Crystals of space group P2_1/m that contain oxygen: mean nearest-neighbour distance and density

We calculate the mean nearest-neighbour distance and density of 6 crystals of space group P2_1/m that contain oxygen. We use PET-OMat-S and run the calculations in UPET. The table below shows the results. Mean atomic mass is a property of the formula. It is not an output of the calculations.

```
crystal	mean atomic mass (u)	mean nearest-neighbour distance (Å)	density (g/cm³)
CaAl2O4	23	1.97	3.52
Na3MnPCO7	21	1.71	2.85
LaAsO3	52	1.95	6.00
Y2TiMnO6	38	2.04	5.20
TiVO4	27	1.81	2.69
HfSnO4	60	2.05	8.35
```

HfSnO4 has the largest mean nearest-neighbour distance in the table, at 2.05 Å. Na3MnPCO7 has the smallest, at 1.71 Å. The density and the mean nearest-neighbour distance tend to rise together. A higher density usually goes with a larger mean nearest-neighbour distance. TiVO4 has a density of 2.69 g/cm³ and a mean nearest-neighbour distance of 1.81 Å. Na3MnPCO7 has a higher density, 2.85 g/cm³. Its mean nearest-neighbour distance, 1.71 Å, is nonetheless smaller. This pair goes against the trend.